# Maximum atomic spin moment and outward shift of the neighbours for a set of point defects in crystals that contain iron

The maximum atomic spin moment and outward shift of the neighbours of 9 point defects in crystals that contain iron are given in the table below. None of these values is measured: each was calculated with r2SCAN in VASP.

| crystal | crystal structure | defect | max. spin moment of an atom (μB) | mean outward shift of neighbours (Å) |
|---|---|---|---|---|
| Fe2Se3O9 | P6_3/m | Fe-on-Se antisite, cell of 28 atoms | 4.107 | 0.096 |
| CrFeO3 | R-3 | Fe-on-Cr antisite, cell of 40 atoms | 4.017 | 0.021 |
| BiFeO3 | R3c | Bi-on-Fe antisite, cell of 30 atoms | 3.981 | 0.240 |
| FeNiPt2 | P4/mmm | Ni vacancy, cell of 31 atoms | 3.456 | −0.016 |
| FeS2 | Pa-3 | Fe-on-S antisite, cell of 24 atoms | 2.491 | 0.021 |
| ZrFe2 | cubic Laves | Zr-on-Fe antisite, cell of 24 atoms | 2.448 | 0.073 |
| VAlFeCo | F-43m | Co-on-Fe antisite, cell of 32 atoms | 1.115 | 0.008 |
| TaFeSb | half-Heusler | Fe vacancy, cell of 23 atoms | 0.470 | −0.056 |
| Mg2FeH6 | Fm-3m | Fe vacancy, cell of 35 atoms | 0.132 | −0.138 |

Of the crystals in the table, the Fe-on-Se antisite in Fe2Se3O9 has the largest maximum atomic spin moment (4.107 μB) and the Fe vacancy in Mg2FeH6 has the smallest maximum atomic spin moment (0.132 μB). Crystals whose outward shift of the neighbours is larger mostly turn out to have a larger maximum atomic spin moment as well. The Zr-on-Fe antisite in ZrFe2 and the Ni vacancy in FeNiPt2 are a case where the tendency fails, since the Zr-on-Fe antisite in ZrFe2 has the larger outward shift of the neighbours (0.073 Å compared with −0.016 Å) but a maximum atomic spin moment that is smaller (2.448 μB compared with 3.456 μB). For the 3 crystals that contain oxygen, the average maximum atomic spin moment comes to 4.035 μB, against 1.685 μB for the remaining crystals.